Crystals of two elements, calculated volume per atom and density

For 13 crystals of two elements, volume per atom and density were calculated with PBE+D3 using CP2K 2026.2 and are tabulated below. The mean atomic mass is not calculated but follows from the formula.

| crystal | volume per atom (Å³) | mean atomic mass (u) | density (g/cm³) |
|---|---|---|---|
| Te3Se (Im-3m) | 29.9 | 115.4 | 6.4 |
| LaHg (CsCl type) | 29.0 | 169.8 | 9.7 |
| Hg3P2 (Pn-3m) | 24.9 | 132.7 | 8.8 |
| Cu2O (Pn-3m) | 13.2 | 47.7 | 6.0 |
| Bi2Te3 (R-3m) | 34.9 | 160.2 | 7.6 |
| AlAs (zinc blende) | 23.2 | 51.0 | 3.7 |
| LuF3 (P-3m1) | 14.2 | 58.0 | 6.8 |
| Li3Ga (Fm-3m) | 15.4 | 22.6 | 2.4 |
| BaSi2 (CdI2 type) | 25.0 | 64.5 | 4.3 |
| SiP2 (Pa-3) | 15.6 | 30.0 | 3.2 |
| BiTe (P-3m1) | 34.8 | 168.3 | 8.0 |
| InAu (CsCl type) | 20.7 | 155.9 | 12.5 |
| Bi4Sb (I4/mmm) | 30.5 | 191.5 | 10.4 |

The highest density belongs to InAu, at 12.5 g/cm³. The lowest density belongs to Li3Ga, at 2.4 g/cm³. Crystals with a higher density mostly have a higher mean atomic mass. The trend does not hold for Hg3P2 and Bi2Te3. Hg3P2 has the higher density, 8.8 g/cm³ against 7.6 g/cm³, but its mean atomic mass is lower, 132.7 u against 160.2 u. The volume per atom of Bi2Te3 is 34.9 Å³, against 24.9 Å³ for Hg3P2. This is why Bi2Te3 is less dense than Hg3P2 despite its heavier atoms.